Table of crystals of space group P4/mmm that contain sulfur with shear modulus, transverse speed of sound, elastic constant C13 and volume per atom

Below are 11 crystals of space group P4/mmm that contain sulfur. The columns give their shear modulus, transverse speed of sound, elastic constant C13 and volume per atom. These values come from SevenNet-l3i5 calculations in SevenNet.

```
crystal	shear modulus (GPa)	transverse speed of sound (km/s)	C13 (GPa)	volume per atom (Å³)
Hg4Te2SeS	14	1.22	40.5	26.437
Sn2TeS	21	1.90	16.6	28.821
BaCaW2S6	24	2.08	66.8	22.150
K2TaNbS6	32	2.85	38.8	23.088
RbLaSn2S6	23	2.31	32.8	25.534
MnCrS2	35	2.82	40.5	16.155
RbLaZr2S6	30	2.77	44.9	25.167
TlBiSeS	15	1.39	28.7	27.601
SnPb3Te3S	20	1.67	9.5	32.802
Cd4Te2SeS	24	1.89	39.8	25.661
Zn4Te2SeS	25	2.02	42.1	21.351
```

The volume per atom ranges from 16.155 Å³ to 32.802 Å³. The low end is MnCrS2. The high end is SnPb3Te3S. The shear modulus mostly falls as the volume per atom grows. A few crystals may break this pattern. An exception: Sn2TeS has a volume per atom of 28.821 Å³, above the 26.437 Å³ of Hg4Te2SeS. Its shear modulus, 21 GPa, is higher than the 14 GPa of Hg4Te2SeS. Split the table by whether the crystals contain tin. The 3 that do have a mean volume per atom of 29.052 Å³. The rest have 23.451 Å³. Only one element differs along Zn4Te2SeS 21.351 Å³, Cd4Te2SeS 25.661 Å³, Hg4Te2SeS 26.437 Å³. It moves down the periodic table within its group. The volume per atom goes up each time.